### Crystals that contain arsenic: elastic constant C13, bulk modulus and Young's modulus

The table below lists the elastic constant C13, bulk modulus and Young's modulus of 10 crystals that contain arsenic, calculated with SevenNet-l3i5+D3(BJ) in SevenNet.

```
crystal        structure  C13 (GPa)  bulk modulus (GPa)  Young's modulus (GPa)
Ga2AsP             P-4m2         57               71.70                     89
GaInAs2             P3m1         35               54.30                     64
Ga3In2As4N           R3m         39               59.25                     59
In2AsP             P-4m2         46               60.46                     73
Al5As3P2             R3m         51               85.14                     91
Na3AsSe3             R3c         19               25.00                     27
Al2AsP               R3m         52               87.47                     94
Al4In4Sb4AsP3        R3m         37               55.78                     62
Al4In4Sb4As3P        R3m         40               56.42                     55
AlInAs2            I-42d         48               59.99                     67
```

- The elastic constant C13 ranges from 19 GPa for Na3AsSe3 up to 57 GPa for Ga2AsP.
- In general, where the elastic constant C13 is higher, the bulk modulus is higher too, with some exceptions.
- Ga2AsP and Al5As3P2 go against this: Ga2AsP has an elastic constant C13 of 57 GPa and Al5As3P2 one of 51 GPa, but the bulk modulus is 71.70 GPa for Ga2AsP and 85.14 GPa for Al5As3P2, so that of Ga2AsP is lower.
- Splitting the table helps here: 6 crystals contain phosphorus, with a mean elastic constant C13 of 47 GPa, against 35 GPa for the others.